**Computed electronic permittivity, mean nearest-neighbour distance and maximum zone-centre phonon frequency without LO shift for crystals of space group I-4m2 that contain oxygen**

Calculations with r2SCAN, carried out in the unnamed code, provided the electronic permittivity, mean nearest-neighbour distance and maximum zone-centre phonon frequency without LO shift of the 14 crystals of space group I-4m2 that contain oxygen given in the table.

| crystal | electronic relative permittivity | mean nearest-neighbour distance (Å) | max. phonon at Γ, no LO shift (cm⁻¹) |
|---|---|---|---|
| SiGeSn2O8 | 3.823 | 1.751 | 969.67 |
| TiGeO4 | 4.857 | 1.894 | 761.81 |
| LuScAs2O8 | 3.643 | 1.772 | 914.62 |
| Hf2SiSnO8 | 4.005 | 1.834 | 953.01 |
| TiSiO4 | 4.591 | 1.794 | 809.56 |
| HfTiO4 | 4.941 | 1.982 | 683.65 |
| LuNbSiGeO8 | 4.349 | 1.756 | 1043.13 |
| ZrHfO4 | 3.997 | 2.066 | 637.37 |
| Zr2SiGeO8 | 4.013 | 1.758 | 974.23 |
| Li2MgZrO4 | 3.716 | 2.095 | 546.38 |
| Hf2SiGeO8 | 3.836 | 1.754 | 987.63 |
| Ti2SiGeO8 | 5.442 | 1.726 | 979.69 |
| ZrTiO4 | 5.081 | 1.983 | 662.48 |
| TiSnO4 | 4.833 | 1.986 | 780.55 |

With 5.442, Ti2SiGeO8 has the highest electronic permittivity of all crystals in the table, whereas the electronic permittivity of LuScAs2O8 is lowest, at 3.643. The electronic permittivity does not follow the maximum zone-centre phonon frequency without LO shift in any clear way for these crystals. The 6 crystals that contain titanium have a mean electronic permittivity of 4.958, whereas the mean for the remaining crystals is 3.923. The maximum zone-centre phonon frequency without LO shift of SiGeSn2O8 is 969.67 cm⁻¹, close to the 979.69 cm⁻¹ of Ti2SiGeO8, whereas the electronic permittivity is 3.823 for SiGeSn2O8 and 5.442 for Ti2SiGeO8.